**Crystals of space group P4/mmm compared by shear modulus, formation energy and longitudinal speed of sound**

The table lists the shear modulus, formation energy and longitudinal speed of sound of 10 crystals of space group P4/mmm, calculated with LDA in SIESTA 5.4.2.

```
crystal    shear modulus (GPa)  formation energy (eV/atom)  longitudinal speed of sound (km/s)
BaSrH4                   22.23                       -0.71                                 4.3
InSb2BrO4                46.84                       -1.63                                 4.8
TaNbGe2                  65.16                       -0.04                                 5.0
TaNbSi2                  68.91                       -0.18                                 5.6
Ba2ZrSnO6               105.63                       -3.24                                 6.7
FeNi                    117.57                       -0.04                                 6.6
YSc2GaN4                136.50                       -1.90                                 8.3
ZrTiN2                  180.15                       -2.33                                 9.0
HfTiC2                  195.33                       -0.97                                 7.5
TaNbC2                  254.03                       -0.71                                 7.8
```

- The shear modulus ranges from 22.23 GPa for BaSrH4 to 254.03 GPa for TaNbC2.
- When we move to crystals whose shear modulus is higher, the longitudinal speed of sound mostly becomes higher too.
- The tendency does not hold for HfTiC2 and YSc2GaN4. Although HfTiC2 has a higher shear modulus (195.33 GPa against 136.50 GPa), its longitudinal speed of sound is lower than that of YSc2GaN4 (7.5 km/s against 8.3 km/s).
- Each step down the group lowers the shear modulus, as the series TaNbC2 254.03 GPa, TaNbSi2 68.91 GPa, TaNbGe2 65.16 GPa shows.